This table records the calculated effective hole mass, minimum direct gap and formation energy for 16 crystals of space group Pm. All calculations were done with PBE+D3(BJ) in GPAW.

```
crystal,hole mass (mₑ),minimum direct gap (eV),formation energy (eV/atom)
MgCdSn2O4,1.169,1.181,-1.483
Mo4Se7S,0.908,1.042,-0.724
GaInS2,0.318,1.020,-0.661
Mo4TeSe6S,1.072,1.004,-0.666
HfTiAs2Br2,1.451,0.991,-0.882
W2Mo2Te5S3,2.251,0.900,-0.445
Mo4Te3Se5,1.303,0.854,-0.521
Al2Ga6Te3Se3S2,0.264,0.798,-0.495
GaInSeS,0.243,0.707,-0.581
PtSn3Se3S5,0.568,0.697,-0.462
Zr4SeS7,0.336,0.697,-1.642
GeSn3Se3S5,0.648,0.561,-0.413
Ga8Te3Se3S2,0.220,0.533,-0.486
ScSb3Te5Se,0.124,0.482,-0.432
Bi2SeS2,0.285,0.460,-0.443
GaIn3Se3S,0.140,0.395,-0.524
```

On the whole, the minimum direct gap was larger where the effective hole mass was larger, although the tendency was not strict. W2Mo2Te5S3 did not follow this tendency. Its effective hole mass was larger than that of Mo4Se7S (2.251 mₑ against 0.908 mₑ), yet its minimum direct gap was smaller, at 0.900 eV against 1.042 eV.

Of the crystals in the table, MgCdSn2O4 had the largest minimum direct gap, at 1.181 eV, and GaIn3Se3S the smallest minimum direct gap, at 0.395 eV. A mean minimum direct gap of 0.686 eV was found for the 12 crystals that contain selenium, and one of 1.023 eV for all others.